Table of density and volume per atom for crystals of the CsCl type

Below are 9 crystals of the CsCl type. Their density and volume per atom come from calculations with PBEsol in VASP. The column with the mean atomic mass needs no calculation. The formula is enough to find it.

| crystal | mean atomic mass (u) | density (g/cm³) | volume per atom (Å³) |
|---|---|---|---|
| NaS | 28 | 2.4 | 18.728 |
| ZrSi | 60 | 5.6 | 17.686 |
| TaAu | 189 | 18.0 | 17.400 |
| AgAu | 152 | 15.0 | 16.869 |
| HfRh | 141 | 13.9 | 16.775 |
| TaRu | 141 | 15.1 | 15.480 |
| NbRu | 97 | 10.4 | 15.441 |
| NiHg | 130 | 14.5 | 14.869 |
| VRu | 76 | 9.6 | 13.095 |

- Of all the crystals, NaS has the largest volume per atom (18.728 Å³). VRu has the smallest volume per atom (13.095 Å³).
- The density does not tell us much about the volume per atom in this table. There is no clear pattern.
- The density follows from two numbers. These are the mean atomic mass in u and the volume per atom in Å³. Their ratio times 1.6605 gives the density in g/cm³.
- In the series VRu 13.095 Å³, NbRu 15.441 Å³, TaRu 15.480 Å³, one element moves down its group. The volume per atom goes up every time.